Crystals of the NiAs type: elastic constant C13, Drude plasma energy and lattice parameter a

Calculated values of elastic constant C13, Drude plasma energy and lattice parameter a are given below for 8 crystals of the NiAs type. All were obtained with PBE using VASP 6.6.1.

```
crystal,C13 (GPa),Drude plasma energy (eV),a (Å)
TaN,171.63,2.79,2.969
NbCu,119.49,2.79,4.037
ZrN,118.92,5.07,3.194
TiAs,104.05,3.31,3.663
PtBi,76.64,6.99,4.429
PtPb,62.41,6.39,4.379
AuHg,46.15,6.21,4.491
FeSe,45.98,5.37,3.827
```

Where the Drude plasma energy is higher, the elastic constant C13 is, as a rule, lower. Against this trend, the elastic constant C13 of PtBi (76.64 GPa) is higher than that of FeSe (45.98 GPa), even though the Drude plasma energy of PtBi (6.99 eV) is higher than that of FeSe (5.37 eV).